Results for point defects in crystals that contain selenium: change in volume per atom, maximum gap near the Fermi level, distance to the site's neighbours and substitution energy

Calculations with PBE+D3(BJ) in the unnamed code yield the change in volume per atom, maximum gap near the Fermi level, distance to the site's neighbours and substitution energy of 12 point defects in crystals that contain selenium, which the table collects.

| crystal | crystal structure | defect | change in volume (%) | max. gap near the Fermi level (eV) | mean distance to neighbours (Å) | substitution energy (eV) |
|---|---|---|---|---|---|---|
| ZrSeS | C2/m | Br-doped, cell of 36 atoms | 0.72 | 0.5 | 2.8145 | 0.009 |
| GaInSe2 | Pm | Cd-doped, cell of 32 atoms | 0.35 | 0.3 | 2.6626 | 0.809 |
| Ga3InSe3S | P3m1 | Sn-doped, +2% biaxial strain in the (0001) plane, cell of 32 atoms | 0.06 | 0.3 | 2.6563 | 1.062 |
| SnSeS | P3m1 | P-doped, cell of 27 atoms | −2.82 | 0.3 | 2.6331 | 1.814 |
| WTeSe | P6_3mc | Mo-doped, −1.5% biaxial strain in the (0001) plane, cell of 24 atoms | −0.05 | 0.7 | 2.6189 | −0.502 |
| HfSeS | P3m1 | P-doped, +1.5% biaxial strain in the (0001) plane, cell of 27 atoms | −1.41 | 0.5 | 2.5541 | 2.466 |
| Mo2TeSe3 | P3m1 | As-doped, −1.5% biaxial strain in the (0001) plane, cell of 54 atoms | −0.77 | 0.4 | 2.5498 | 1.298 |
| W2SeS3 | P-3m1 | As-doped, cell of 36 atoms | −0.71 | 0.6 | 2.5397 | 1.482 |
| WSeS | C2/m | As-doped, cell of 24 atoms | −0.13 | 0.7 | 2.5252 | 2.156 |
| InSe | R3m | Si-doped, cell of 28 atoms | −0.72 | 0.3 | 2.4388 | 1.630 |
| W4SeS7 | P3m1 | Nb-doped, cell of 48 atoms | 0.13 | 0.5 | 2.4362 | −0.730 |
| MoSeS | R3m | P-doped, −3% biaxial strain in the (0001) plane, cell of 36 atoms | −1.97 | 0.5 | 2.4011 | 1.817 |

With 0.72 %, Br-doped ZrSeS has the largest change in volume per atom of all, while the change in volume per atom of P-doped SnSeS, −2.82 %, is the smallest in the table. The change in volume per atom and the substitution energy mostly move in opposite directions: crystals with a larger change in volume per atom usually show a lower substitution energy. The tendency does not hold for As-doped WSeS and As-doped Mo2TeSe3. Although As-doped WSeS has a larger change in volume per atom (−0.13 %, compared with −0.77 %), its substitution energy is higher: 2.156 eV against 1.298 eV.